This table collects calculated Young's modulus and minimum optical phonon frequency for 13 crystals that contain arsenic. The calculations were carried out in SevenNet 0.13.0 with SevenNet-l3i5.

```
crystal     structure  Young's modulus (GPa)  min. optical phonon at Γ (cm⁻¹)
Ta2AsP           Imm2                 228.06                            103.0
WAs2           I4/mcm                 142.58                             61.3
TaReAs3            Cm                  95.63                             66.3
AlBAs2            R3m                  86.30                             91.3
AlGa6As4P3        R3m                  85.14                             34.0
AlGa2As3         P3m1                  76.47                             58.0
AlGaInAs3          Cm                  71.11                             67.5
AlGaInAs3        P3m1                  70.44                             49.0
Ga7As5N2          R3m                  63.21                             28.5
BaCa2As2       Cmc2_1                  44.46                             42.8
CdGeAsP           R3m                  44.46                             51.3
In5Sb4As          R3m                  35.35                             21.4
Li2BiAsF12        P-1                  30.65                             53.2
```

Ta2AsP comes out with the highest minimum optical phonon frequency in the table, 103.0 cm⁻¹, whilst In5Sb4As has the lowest minimum optical phonon frequency, 21.4 cm⁻¹. Broadly speaking, the Young's modulus and the minimum optical phonon frequency rise together, though there are some exceptions. AlGa6As4P3 and Li2BiAsF12 are a case where the tendency fails, since AlGa6As4P3 has the higher Young's modulus (85.14 GPa compared with 30.65 GPa) but a minimum optical phonon frequency that is lower (34.0 cm⁻¹ compared with 53.2 cm⁻¹). With nearly equal Young's modulus, 86.30 GPa for AlBAs2 and 85.14 GPa for AlGa6As4P3, the two crystals still have a clearly different minimum optical phonon frequency, 91.3 cm⁻¹ and 34.0 cm⁻¹. This type of calculation does not establish that every crystal listed can be made. Some of them exist only on paper.